## Computed density and volume per atom across crystals that contain aluminium

The table lists density and volume per atom for 11 crystals that contain aluminium, calculated with PET-MAD-S 1.6 in UPET. The calculations do not produce the mean atomic mass. The formula determines it.

```
crystal           density (g/cm³)  mean atomic mass (u)  volume per atom (Å³)
Al4GaSb3P2 (R3m)            3.928                 60.49                25.569
AlIn3AsP3 (P3m1)            4.478                 67.41                24.999
AlIn3AsP3 (Aem2)            4.494                 67.41                24.911
Al3SbAsP (Cm)               3.549                 51.43                24.063
LaAlGe (I4_1md)             5.561                 79.51                23.742
NaAlBrN (R3m)               2.549                 35.97                23.432
RbAlO2 (Fd-3m)              3.721                 36.11                16.114
Al7InP4N4 (Cm)              3.269                 30.23                15.354
Sr4VAlO8 (C2/m)             5.135                 39.74                12.852
Sc2AlInN4 (Pmmm)            5.461                 35.97                10.937
Al7InN8 (P4/mmm)            4.820                 25.98                 8.952
```

A higher mean atomic mass mostly goes with a larger volume per atom. Exceptions exist, among them LaAlGe and Al4GaSb3P2. The mean atomic mass of LaAlGe is higher (79.51 u versus 60.49 u), while its volume per atom is smaller (23.742 Å³ versus 25.569 Å³).

At the top in volume per atom stands Al4GaSb3P2 with 25.569 Å³, at the bottom Al7InN8 with 8.952 Å³. The mean volume per atom is 24.658 Å³ for the 3 crystals that contain arsenic and 17.119 Å³ for all others.